Data on substitution energy, change in volume per atom and distance to the site's neighbours for palladium-doped crystals

Covered here: 9 palladium-doped crystals, each with its substitution energy, change in volume per atom and distance to the site's neighbours as calculated by SevenNet-0 in SevenNet 0.13.0.

```
crystal	crystal structure	defect	substitution energy (eV)	change in volume (%)	mean distance to neighbours (Å)
CoSi2	fluorite	Pd-doped, cell of 24 atoms	0.72	3.2	2.480
CoGe	P2_13	Pd-doped, cell of 32 atoms	0.00	1.5	2.737
In2O3	R-3c	Pd-doped, cell of 30 atoms	3.72	-0.9	2.159
NiRu	R-3m	Pd-doped, cell of 32 atoms	0.32	1.3	2.682
Pt5Rh	P4/mmm	Pd-doped, cell of 54 atoms	0.05	0.0	2.777
MnAl2Ni3	P4/mmm	Pd-doped, cell of 24 atoms	-0.43	2.1	2.574
IrO2	P4_2/mnm	Pd-doped, cell of 24 atoms	0.96	0.3	2.040
InNi3	Cu3Au type	Pd-doped, cell of 32 atoms	-0.34	1.4	2.708
Al2CuAu	P2_1/m	Pd-doped, cell of 32 atoms	-0.86	-0.9	2.761
```

- At 3.72 eV, the substitution energy of Pd-doped In2O3 is the highest listed. Pd-doped Al2CuAu sits at the other end with -0.86 eV.
- Across the table, distance to the site's neighbours mostly falls as substitution energy increases, so a higher substitution energy tends to mean a smaller distance to the site's neighbours.
- Consider Pd-doped Pt5Rh and Pd-doped MnAl2Ni3. Although the substitution energy of Pd-doped Pt5Rh is higher (0.05 eV against -0.43 eV), its distance to the site's neighbours is larger: 2.777 Å against 2.574 Å.

Defect energies here are for neutral defects, with atoms exchanged with the pure elements.